Computed values of gap between filled and empty levels and maximum atomic spin moment for tin-doped crystals

For this report I calculated the gap between filled and empty levels and maximum atomic spin moment of 8 tin-doped crystals with PBEsol, using Quantum ESPRESSO 7.5, and the results are collected in the table.

```json
[
  {"crystal": "AlPO4", "crystal structure": "I-4", "defect": "Sn-doped, cell of 30 atoms", "gap between filled and empty levels (eV)": 0.358, "max. spin moment of an atom (μB)": 0.143},
  {"crystal": "AlBiO3", "crystal structure": "R3c", "defect": "Sn-doped, cell of 40 atoms", "gap between filled and empty levels (eV)": 0.218, "max. spin moment of an atom (μB)": 0.164},
  {"crystal": "AlN", "crystal structure": "wurtzite", "defect": "Sn-doped, cell of 48 atoms", "gap between filled and empty levels (eV)": 0.000, "max. spin moment of an atom (μB)": 0.137},
  {"crystal": "Li2BiAsO6", "crystal structure": "R3", "defect": "Sn-doped, cell of 40 atoms", "gap between filled and empty levels (eV)": 0.000, "max. spin moment of an atom (μB)": 0.074},
  {"crystal": "LaYAl2O6", "crystal structure": "R32", "defect": "Sn-doped, cell of 40 atoms", "gap between filled and empty levels (eV)": 0.233, "max. spin moment of an atom (μB)": 0.124},
  {"crystal": "NaLiNb2O6", "crystal structure": "R3", "defect": "Sn-doped, cell of 40 atoms", "gap between filled and empty levels (eV)": 0.000, "max. spin moment of an atom (μB)": 0.166},
  {"crystal": "MgMnO3", "crystal structure": "R-3", "defect": "Sn-doped, cell of 40 atoms", "gap between filled and empty levels (eV)": 0.025, "max. spin moment of an atom (μB)": 2.344},
  {"crystal": "NbInO4", "crystal structure": "P2/c", "defect": "Sn-doped, cell of 24 atoms", "gap between filled and empty levels (eV)": 0.000, "max. spin moment of an atom (μB)": 0.164}
]
```

Comparing the maximum atomic spin moment with the gap between filled and empty levels, I did not see a consistent pattern in these crystals.